**Films that contain nickel and their work function and density of states near the Fermi level**

This table gives work function and density of states near the Fermi level for 11 films that contain nickel. The values are not measured. They were calculated with PW91, using SIESTA. Before these calculations, the structures had been relaxed with PBE, which is a different method.

\begin{tabular}{lrrrr}
\hline
crystal & crystal structure & film & work function (eV) & DOS within 0.2 eV of the Fermi level (states/eV per atom) \\
\hline
LiInCdNi(110) & F-43m & 4.5 Å & 3.50 & 0.6 \\
Ti2CoNiSi2(100) & Pmn2\_1 & 5.5 Å & 4.20 & 1.0 \\
Sc2Ni2Sn(100) & P4/mbm & 10.7 Å & 2.75 & 0.6 \\
La2NiS4(100) & I4/mmm & 11.7 Å & 4.95 & 0.6 \\
Fe2Ni9Pt(0001) & P-3m1 & 18.6 Å & 4.94 & 1.1 \\
CoNi2Si6(100) & I4/mmm & 3.8 Å & 4.40 & 0.4 \\
NiRuSi4(101) & P4/mmm & 12.8 Å & 4.93 & 0.4 \\
LaNiSi(110) & I4\_1md & 7.4 Å & 3.02 & 0.7 \\
Zr2Ni(101) & I4/mcm & 8.2 Å & 2.91 & 1.3 \\
NiPd(11-20) & R-3m & 8.1 Å & 4.43 & 1.7 \\
VNiPt(010) & Imm2 & 9.1 Å & 4.30 & 1.3 \\
\hline
\end{tabular}

Knowing the density of states near the Fermi level of a crystal in this table does not tell us much about its work function. Split the table in two groups. The 4 crystals that contain silicon have a mean density of states near the Fermi level of 0.6 states/eV per atom, and all others have a mean of 1.0 states/eV per atom.